### Defect formation energy, gap between filled and empty levels and maximum atomic spin moment computed for a set of point defects in crystals that contain oxygen

For 16 point defects in crystals that contain oxygen, the defect formation energy, gap between filled and empty levels and maximum atomic spin moment were calculated with r2SCAN+D3(BJ) using the unnamed plane-wave code, and the results are given below.

| crystal | crystal structure | defect | defect formation energy (eV) | gap between filled and empty levels (eV) | max. spin moment of an atom (μB) |
|---|---|---|---|---|---|
| ZnCdC2O6 | R-3 | C vacancy, cell of 39 atoms | 10.051 | 0.000 | 1.122 |
| SrSc2O4 | Cmcm | Sc vacancy, cell of 41 atoms | 13.706 | 0.000 | 0.805 |
| La5YO9 | Cm | La vacancy (site 1 of 5), cell of 44 atoms | 13.695 | 0.067 | 0.760 |
| Si3SnO8 | C2/m | Si vacancy (site 2 of 2), cell of 47 atoms | 14.939 | 0.000 | 0.636 |
| Sc2AlGaO6 | R3 | Sc vacancy (site 1 of 2), cell of 39 atoms | 13.693 | 0.295 | 0.602 |
| YInCdO4 | R3m | In vacancy, cell of 27 atoms | 8.598 | 0.113 | 0.597 |
| In2Ge2O7 | Fd-3m | Ge vacancy, cell of 43 atoms | 12.320 | 0.035 | 0.575 |
| AlGaO3 | R32 | Al vacancy, cell of 39 atoms | 13.146 | 0.154 | 0.530 |
| GeO2 | P4_2/mnm | Ge vacancy, cell of 47 atoms | 13.001 | 0.000 | 0.462 |
| Cu2SO4 | Fddd | S-on-Cu antisite, cell of 28 atoms | 0.935 | 0.160 | 0.394 |
| Ba3MgTaNbO9 | P3m1 | Ba vacancy (site 1 of 3), cell of 29 atoms | 10.341 | 0.000 | 0.389 |
| Y2O3 | Ia-3 | Y vacancy (site 2 of 2), cell of 39 atoms | 5.428 | 0.019 | 0.377 |
| ScZnInO4 | R3m | Zn vacancy, cell of 48 atoms | 6.557 | 0.000 | 0.338 |
| MgZnO2 | P3m1 | Mg vacancy, +2% biaxial strain in the (0001) plane, cell of 35 atoms | 9.195 | 0.000 | 0.303 |
| Mg2SiO4 | spinel | Mg vacancy, cell of 55 atoms | 9.219 | 0.000 | 0.199 |
| RbBe2BO3F2 | R32 | F vacancy, cell of 35 atoms | 7.088 | 1.173 | 0.059 |

At 14.939 eV, the Si vacancy in Si3SnO8 showed the highest defect formation energy of the table. The S-on-Cu antisite in Cu2SO4 showed the lowest defect formation energy, at 0.935 eV. A higher defect formation energy generally went together with a larger maximum atomic spin moment. The Mg vacancy in Mg2SiO4 was an exception when compared with the S-on-Cu antisite in Cu2SO4. Its defect formation energy was higher, 9.219 eV against 0.935 eV, and yet its maximum atomic spin moment was smaller, 0.199 μB against 0.394 μB. The Sc vacancy in Sc2AlGaO6 and the C vacancy in ZnCdC2O6 formed a further exception: the Sc vacancy in Sc2AlGaO6 had the higher defect formation energy of the two (13.693 eV against 10.051 eV), yet its maximum atomic spin moment of 0.602 μB was smaller than the 1.122 μB of the C vacancy in ZnCdC2O6. Only neutral defects were considered, with energies for atoms exchanged with the pure elements.